For 20 crystals of four elements, the table reports the mean nearest-neighbour distance and formation energy, computed at the LDA level in CP2K 2026.2.

| crystal | structure | mean nearest-neighbour distance (Å) | formation energy (eV/atom) |
|---|---|---|---|
| AlGaBAs3 | Cm | 2.18 | -0.044 |
| Zn2Hg2TeS3 | P3m1 | 2.42 | -0.433 |
| Al4In2Sb5N | P3m1 | 2.49 | -0.047 |
| Ga4TeSeS2 | Pm | 2.36 | -0.492 |
| InFeH2Se4 | Pm | 2.06 | -0.168 |
| Al2In2Sb3As | Amm2 | 2.61 | -0.174 |
| GaInSbAs | Cm | 2.56 | -0.158 |
| Al3BSb2N2 | Pm | 1.97 | -0.467 |
| ScInGe2Te5 | P-3m1 | 2.83 | -0.450 |
| MgCdTeSe | Pmm2 | 2.64 | -0.703 |
| Mg2Co3Ni3C2 | P4mm | 2.00 | -0.083 |
| Al8SiGe2C3 | Cm | 2.13 | 0.146 |
| YScAlN3 | Imm2 | 2.14 | -1.864 |
| Sc2GaInN4 | P2/m | 2.19 | -1.232 |
| AlGa2As2N | P3m1 | 2.18 | -0.350 |
| Mg2ZnCdO4 | P3m1 | 1.98 | -2.024 |
| ZrTiPTe2 | R3m | 2.62 | -1.105 |
| BiSbTe2S | Pm | 2.83 | -0.178 |
| Sc4CCl4O | P2/m | 2.35 | -2.320 |
| CsKCa2P2 | Pmmm | 3.03 | -0.609 |

The mean nearest-neighbour distance does not follow the formation energy in any evident way within this set. Of the crystals listed, Al8SiGe2C3 has the highest formation energy (0.146 eV/atom) and Sc4CCl4O the lowest (-2.320 eV/atom).